The values in the table are not measured but calculated: band gaps for 7 crystals of space group Pnma, obtained with optB88-vdW in VASP 6.6.1. The crystal structures used here had been relaxed beforehand with PBEsol. No calculation is needed for the mean atomic mass, which is determined by the formula alone.

| crystal | band gap (eV) | mean atomic mass (u) |
|---|---|---|
| ScAlO3 | 3.6 | 24.0 |
| ZrO2 | 3.0 | 41.1 |
| LaScO3 | 4.0 | 46.4 |
| PbSO3 | 3.9 | 57.5 |
| NiGe | 0.0 | 65.7 |
| HfSi | 0.0 | 103.3 |
| PtSi | 0.0 | 111.6 |

On the whole, the band gap decreases as the mean atomic mass increases. Check LaScO3 and ScAlO3 for yourself. LaScO3 has the higher mean atomic mass (46.4 u, against 24.0 u for ScAlO3), yet its band gap (4.0 eV) is larger than that of ScAlO3 (3.6 eV). The trend also fails for PbSO3 and ZrO2: PbSO3 has the higher mean atomic mass of the two (57.5 u against 41.1 u), but its band gap is larger, 3.9 eV compared with 3.0 eV for ZrO2. Splitting the table helps: the 4 crystals that contain oxygen average 3.6 eV in band gap, while the others average 0.0 eV.